### Calculated density of states near the Fermi level, degree of spin polarisation near the Fermi level and net spin moment per atom of crystals that contain osmium

For 10 crystals that contain osmium I computed density of states near the Fermi level, degree of spin polarisation near the Fermi level and net spin moment per atom at the r2SCAN level in VASP. The table gives the values. I took the crystal structures from a previous relaxation with PBE. I derived the mean atomic mass from each formula. It is not a calculated result.

```
crystal    structure  DOS within 0.2 eV of the Fermi level (states/eV per atom)  degree of spin polarisation (%)  net moment per atom (μB)  mean atomic mass (u)
K2OsI5Br        I4mm                                                      0.257                             99.8                     0.222                 109.2
Ba2CdOsO6      Fm-3m                                                      0.512                            100.0                     0.200                  67.3
MgOsO3           R-3                                                      0.405                             81.4                     0.198                  52.5
Zr2Co3Os        R-3m                                                      0.778                              5.6                     0.640                  91.6
Ba2ZnOsO6      Fm-3m                                                      0.469                            100.0                     0.200                  62.6
Ba2CaOsO6      Fm-3m                                                      0.452                            100.0                     0.200                  60.1
Fe5Pt2Os        Cmmm                                                      1.081                             23.7                     1.938                 107.5
K2OsBrCl5       I4mm                                                      0.479                            100.0                     0.222                  58.4
Fe3OsB4           Pm                                                      0.526                             57.2                     0.749                  50.1
VOs2Si       Heusler                                                      0.478                             99.3                     0.250                 114.9
```

- In most cases a higher degree of spin polarisation near the Fermi level goes along with a smaller net spin moment per atom.
- An exception is K2OsBrCl5: its degree of spin polarisation near the Fermi level (100.0 %) is higher than that of MgOsO3 (81.4 %), yet its net spin moment per atom (0.222 μB) is larger than that of MgOsO3 (0.198 μB).
- I separated the 3 crystals that contain barium from the rest. Their mean degree of spin polarisation near the Fermi level is 100.0 %, that of the rest 66.7 %.